We ran revPBE+D3(BJ) calculations in CP2K for 7 crystals that contain tin, and the table shows the resulting densities of states near the Fermi level. Structure relaxation was done in an earlier step, using PBEsol. Keep in mind that the mean atomic mass comes from the chemical formula, not from the calculations.

```
crystal	DOS within 0.2 eV of the Fermi level (states/eV per atom)	mean atomic mass (u)
CuAu3Sn4 (C2/m)	0.33	141.16
Cu3Ag3Sn2 (Pmm2)	0.26	93.96
CuSnO2 (P4/nmm)	0.31	53.56
LiMgSn (P6_3/mmc)	0.40	49.98
Mg3Sn (Cu3Au type)	0.35	47.91
Si3GeSnC3 (P3m1)	0.17	38.95
Li5AlAgSn (R3m)	0.31	36.03
```

We see no clear connection between mean atomic mass and density of states near the Fermi level across these crystals.